Here we turn to 9 crystals of space group P4mm, whose elastic constant C12, elastic constant C13, elastic constant C33 and minimum optical phonon frequency were calculated with MACE-MPA-0. All calculations were made in MACE 0.3.16, and the table below sets out the results.

```
crystal     C12 (GPa)  C13 (GPa)  C33 (GPa)  min. optical phonon at Γ (cm⁻¹)
TaCo3Ru3W         202     215.95     425.16                              107
AlNiCuPt          173     164.83     222.63                              133
TaAl3Ru2          154     134.02     256.96                              100
MnAl2Mo3          145     136.52     231.62                               95
CoNi2Pt           108     179.54     290.19                              106
YSc2InN4           68     106.68     248.61                              110
Li2Fe2AsP          56      40.80     108.63                              138
Mn2Al2GaGe         49      66.93     229.27                              117
Ta4AsBr            34       6.78      12.48                               43
```

Crystals with a higher elastic constant C13 tend to have a higher elastic constant C12 as well, though the rule is not without exceptions. Exceptions exist, and CoNi2Pt and TaAl3Ru2 provide one. Although CoNi2Pt has the higher elastic constant C13 of the two, 179.54 GPa against 134.02 GPa, its elastic constant C12 of 108 GPa is lower than that of TaAl3Ru2, 154 GPa. The elastic constant C13 spans a range from 6.78 GPa for Ta4AsBr up to 215.95 GPa for TaCo3Ru3W.